For 10 crystals of space group Cmmm that contain oxygen I have put together the band gaps below. None of these numbers are measured. They come from LDA calculations run in FLEUR. Before these calculations, the structures were relaxed with PBEsol, which is a different method from the one used for the values here. Unlike the other columns, the mean atomic mass is simply worked out from the formula and is not a computed result.

```
crystal  mean atomic mass (u)  band gap (eV)
LaTaO4                   64.0            2.3
HfSnO4                   60.2            2.2
ZrSnO4                   45.7            2.1
NbInO4                   45.3            2.0
HfTi3O8                  37.5            1.9
TaAlO4                   45.3            1.8
TiSnO4                   38.4            1.6
MoTeO4                   47.9            0.0
NbVO4                    34.6            0.0
VCrO4                    27.8            0.0
```

Take TiSnO4 1.6 eV, ZrSnO4 2.1 eV, HfSnO4 2.2 eV. Only one element is replaced each time, by the next one down the same group, and the band gap goes up at each step. There is a tendency for a higher mean atomic mass to go with a larger band gap. It is a tendency, not a strict rule. The tendency does not hold for MoTeO4 and HfTi3O8. Although MoTeO4 has a higher mean atomic mass (47.9 u against 37.5 u), its band gap (0.0 eV) is smaller than that of HfTi3O8 (1.9 eV).